# Selected nitrogen-doped crystals that contain carbon: calculated substitution energy, change in volume per atom and distance to the site's neighbours

The 15 nitrogen-doped crystals that contain carbon below are listed with their substitution energy, change in volume per atom and distance to the site's neighbours, computed by MACE-MPA-0 in MACE.

```
crystal    crystal structure                                                             defect  substitution energy (eV)  change in volume (%)  mean distance to neighbours (Å)
TiSiC2                P6_3mc                                          N-doped, cell of 32 atoms                     -3.10                  -1.0                             1.92
Ti8C5                   R-3m                                          N-doped, cell of 52 atoms                     -2.00                  -0.3                             2.15
HfSi4C5                  I-4                                          N-doped, cell of 40 atoms                     -1.87                  -0.6                             1.96
Hf8C5                   R-3m                                          N-doped, cell of 26 atoms                     -1.86                  -0.9                             2.30
Ti4AlGaC2              P-6m2                                          N-doped, cell of 32 atoms                     -1.81                  -0.6                             2.10
Ti4Al2BC               P-3m1                                          N-doped, cell of 32 atoms                     -1.79                  -0.6                             2.10
Si4SnC5                   Cm                                          N-doped, cell of 30 atoms                     -1.53                  -0.6                             1.85
VC                 rock salt                                          N-doped, cell of 32 atoms                     -1.22                  -0.1                             2.14
SiC                   P6_3mc  N-doped, −1% biaxial strain in the (0001) plane, cell of 32 atoms                     -1.03                   0.0                             1.94
Nb2C               CdI2 type                                          N-doped, cell of 27 atoms                     -0.72                  -0.2                             2.19
Si3C                    P3m1                                          N-doped, cell of 36 atoms                     -0.61                   0.4                             2.04
Ta4C3                    R3m                                          N-doped, cell of 28 atoms                     -0.58                  -0.2                             2.19
Ge7C                   P-43m                                          N-doped, cell of 32 atoms                     -0.55                   0.7                             2.12
Ta3AlC2             P6_3/mmc                                          N-doped, cell of 48 atoms                     -0.40                  -0.1                             2.20
In2CO                   P3m1                                          N-doped, cell of 36 atoms                      2.92                  -0.4                             2.19
```

The table shows a broad positive relation between substitution energy and change in volume per atom: a higher substitution energy usually accompanies a larger change in volume per atom. Counter to this, N-doped In2CO combines a higher substitution energy than N-doped SiC (2.92 eV against -1.03 eV) with a smaller change in volume per atom (-0.4 % against 0.0 %). Crystals that contain titanium (4 in the table) average -2.17 eV in substitution energy, against -0.68 eV for the others.

Defects: neutral. Reference for exchanged atoms: the pure elements.